Below are the gap between filled and empty levels and maximum atomic spin moment of 15 point defects in crystals that contain nitrogen. All values were calculated with PBE+D3(BJ) using SIESTA. The crystal structures were relaxed beforehand with PBE.

| crystal | crystal structure | defect | gap between filled and empty levels (eV) | max. spin moment of an atom (μB) |
|---|---|---|---|---|
| ZnSiN2 | P3m1 | N vacancy (next to 1 Si), cell of 35 atoms | 0.00 | 0.24 |
| InN | zinc blende | In vacancy, cell of 31 atoms | 0.00 | 0.59 |
| Si5GeN8 | Pm | Si vacancy (site 2 of 5), cell of 27 atoms | 0.00 | 0.80 |
| Li4ZnH3N3 | Imm2 | 16.7% C | 0.00 | 0.54 |
| GaAlN2 | Cm | N vacancy (site 5 of 6), cell of 35 atoms | 0.00 | 0.22 |
| Si4GeSnN8 | Pm | Si vacancy (site 1 of 4), cell of 27 atoms | 0.00 | 0.85 |
| Al4GaN5 | C2/m | N interstitial, cell of 31 atoms | 0.02 | 0.28 |
| Sn3N4 | P6_3/m | C-doped, cell of 28 atoms | 0.02 | 0.65 |
| Al2Ga3InN6 | P3m1 | Ga vacancy (site 2 of 3), cell of 35 atoms | 0.03 | 0.72 |
| GaIn3N4 | P3m1 | Ga vacancy, cell of 31 atoms | 0.05 | 0.78 |
| Si2GeN4 | P2_1/m | Se-doped, cell of 28 atoms | 0.06 | 0.37 |
| B3PN2 | Cm | P vacancy (site 2 of 2), cell of 35 atoms | 0.18 | 0.33 |
| GaN | wurtzite | Ga vacancy, cell of 35 atoms | 0.18 | 0.59 |
| AlGaInN3 | P3m1 | N interstitial, cell of 37 atoms | 0.43 | 0.52 |
| Si3N4 | P6_3/m | C-doped, cell of 28 atoms | 0.52 | 0.70 |

At the top end of the maximum atomic spin moment column is the Si vacancy in Si4GeSnN8 (0.85 μB), and at the bottom end is the N vacancy in GaAlN2 (0.22 μB). We see no clear relation between the maximum atomic spin moment and the gap between filled and empty levels in this table.